**Change in volume per atom and distance to the site's neighbours of point defects in crystals that contain aluminium from calculation**

Below are 7 point defects in crystals that contain aluminium. For each one, UPET calculations at the PET-MAD-S 1.6 level give the change in volume per atom and distance to the site's neighbours shown.

| crystal | crystal structure | defect | change in volume (%) | mean distance to neighbours (Å) |
|---|---|---|---|---|
| AlInAsP | Pm | Mg-doped, cell of 24 atoms | -0.610 | 2.518 |
| Al2Cu2Rh | R3m | 12.5% Si | -0.583 | 2.630 |
| AlGa3As2P2 | Pm | 16.7% Si, +1.6% biaxial strain in the (001) plane | -0.469 | 2.361 |
| AlInP2 | I-42d | Cd-doped, cell of 32 atoms | 0.004 | 2.551 |
| TaAlRu2 | P4/mmm | Ir-doped, cell of 32 atoms | 0.192 | 2.859 |
| TaAl3 | I4/mmm | 11.1% Zr | 1.083 | 2.852 |
| Al7Cu | C2/m | Cd-doped, cell of 24 atoms | 1.871 | 2.845 |

Of all entries, Cd-doped Al7Cu shows the largest change in volume per atom (1.871 %) and Mg-doped AlInAsP the smallest (-0.610 %). You can see a tendency for the distance to the site's neighbours to be larger where the change in volume per atom is larger. Cd-doped Al7Cu and Ir-doped TaAlRu2 go against the tendency. The change in volume per atom of Cd-doped Al7Cu is larger (1.871 %, compared with 0.192 %), and still its distance to the site's neighbours is smaller: 2.845 Å compared with 2.859 Å. If you average the change in volume per atom over the 3 crystals that contain phosphorus, you get -0.358 %. For the remaining crystals you get 0.641 %.